### Results for crystals of three elements: basal-plane phonon-limited resistivity at 300 K and density

The table lists basal-plane phonon-limited resistivity at 300 K and density for 10 crystals of three elements. We compute all values with PBEsol in the unnamed plane-wave code.

```json
[
  {"crystal": "Hf2Al3Ni (R-3m)", "basal-plane phonon-limited resistivity at 300 K (μΩ cm)": 44, "density (g/cm³)": 8.6},
  {"crystal": "Ta2Al3Ni (P6_3/mmc)", "basal-plane phonon-limited resistivity at 300 K (μΩ cm)": 32, "density (g/cm³)": 9.6},
  {"crystal": "Lu3Sb2S (P-3m1)", "basal-plane phonon-limited resistivity at 300 K (μΩ cm)": 28, "density (g/cm³)": 9.2},
  {"crystal": "TiAgIr2 (P4/mmm)", "basal-plane phonon-limited resistivity at 300 K (μΩ cm)": 25, "density (g/cm³)": 15.3},
  {"crystal": "Hf2TiSi3 (P-3m1)", "basal-plane phonon-limited resistivity at 300 K (μΩ cm)": 24, "density (g/cm³)": 7.7},
  {"crystal": "SrPdGe3 (I4mm)", "basal-plane phonon-limited resistivity at 300 K (μΩ cm)": 16, "density (g/cm³)": 6.8},
  {"crystal": "InNi2Au (P4/mmm)", "basal-plane phonon-limited resistivity at 300 K (μΩ cm)": 13, "density (g/cm³)": 12.6},
  {"crystal": "V2AlC (R3m)", "basal-plane phonon-limited resistivity at 300 K (μΩ cm)": 12, "density (g/cm³)": 5.0},
  {"crystal": "Zr2HfN3 (I4/mmm)", "basal-plane phonon-limited resistivity at 300 K (μΩ cm)": 12, "density (g/cm³)": 9.6},
  {"crystal": "AlCu2Pt (P-3m1)", "basal-plane phonon-limited resistivity at 300 K (μΩ cm)": 5, "density (g/cm³)": 10.9}
]
```

The density does not follow the basal-plane phonon-limited resistivity at 300 K in any clear way here. The density is highest for TiAgIr2 (15.3 g/cm³) and lowest for V2AlC (5.0 g/cm³).